Computed formation energy, volume per atom and density of selected crystals that contain bismuth

For 9 crystals that contain bismuth, the formation energy, volume per atom and density were calculated with LDA, using VASP, and are summarised in the table. Mean atomic masses are given for reference and were obtained from the formulae, not from the calculations.

| crystal | mean atomic mass (u) | formation energy (eV/atom) | volume per atom (Å³) | density (g/cm³) |
|---|---|---|---|---|
| BiSb (R3m) | 165.4 | -0.01 | 31.630 | 8.682 |
| BaSn2Bi2 (P-3m1) | 158.5 | -0.33 | 34.813 | 7.562 |
| BaMg2Bi2 (P-3m1) | 120.8 | -0.67 | 32.512 | 6.169 |
| LaYBi2Se4 (P4/mmm) | 120.2 | -0.99 | 26.492 | 7.535 |
| BiSbSe3 (R3m) | 113.5 | -0.31 | 26.345 | 7.156 |
| Sr2Bi2Se5 (P-3m1) | 109.8 | -1.12 | 28.101 | 6.487 |
| Bi2SbS3 (P-3m1) | 106.0 | -0.21 | 23.007 | 7.649 |
| InBi2N3 (P-3m1) | 95.8 | 0.37 | 14.879 | 10.691 |
| Bi3N5 (Imm2) | 87.1 | 1.02 | 14.507 | 9.972 |

A higher density mostly goes with a higher formation energy. An exception is seen for BaSn2Bi2 and BiSbSe3: BaSn2Bi2 has the higher density of the two (7.562 g/cm³ against 7.156 g/cm³), yet its formation energy is lower (-0.33 eV/atom against -0.31 eV/atom). Among the 3 crystals that contain selenium, the formation energy averages -0.81 eV/atom, against 0.03 eV/atom among the others. Volumes calculated with LDA are usually slightly smaller than measured ones. The densities are therefore slightly too high.